# Computed bulk modulus, formation energy and volume per atom of crystals of three elements

Each row holds one of 19 crystals of three elements. The columns give bulk modulus, formation energy and volume per atom. The values come from calculations with PET-OMat-S in UPET.

```
crystal       structure  bulk modulus (GPa)  formation energy (eV/atom)  volume per atom (Å³)
Ti3CN2             Immm                 255                      −1.510                   9.8
Ga5SbAs4           Imm2                  55                      −0.280                  25.0
Al2CdSe4         spinel                  64                      −0.765                  23.6
TaNb4N5            R-3m                 274                      −0.909                  11.0
Co2NiGe6          P-3m1                 126                      −0.155                  15.2
TaFeSb     half-Heusler                 175                      −0.276                  17.6
TiAgGe           I4/mmm                 109                      −0.252                  17.1
In2GeTe           I-42d                  34                      −0.160                  34.2
Sc2AlN3            Immm                 209                      −1.640                  10.6
Ta2VC3           I4/mmm                 304                      −0.562                  10.6
NbSi3C4            Cmmm                 222                       0.457                   9.4
CsLaSi4            Pmmm                  35                      −0.228                  28.5
Na3BSe3            C2/c                  16                      −0.799                  24.4
FePtB2             Amm2                 232                      −0.082                   9.4
AlGaH6             Imma                  29                       0.105                  12.2
Hf2Ta3N5           R-3m                 287                      −1.273                  11.1
Ta4Nb3C7            R3m                 302                      −0.592                  11.3
MnCoPt6            P4mm                 202                      −0.212                  14.9
In5Sb3As2         I-4m2                  42                      −0.147                  33.7
```

Crystals with a larger volume per atom mostly have a lower bulk modulus. The rule has exceptions. Compare Al2CdSe4 with AlGaH6. The volume per atom of Al2CdSe4 is larger: 23.6 Å³ against 12.2 Å³. The bulk modulus of Al2CdSe4 is higher: 64 GPa against 29 GPa. In the table, 5 crystals contain tantalum. Their mean bulk modulus is 268 GPa, against 116 GPa for the rest. At 304 GPa, Ta2VC3 has the highest bulk modulus in the table. At the other end stands Na3BSe3, with 16 GPa.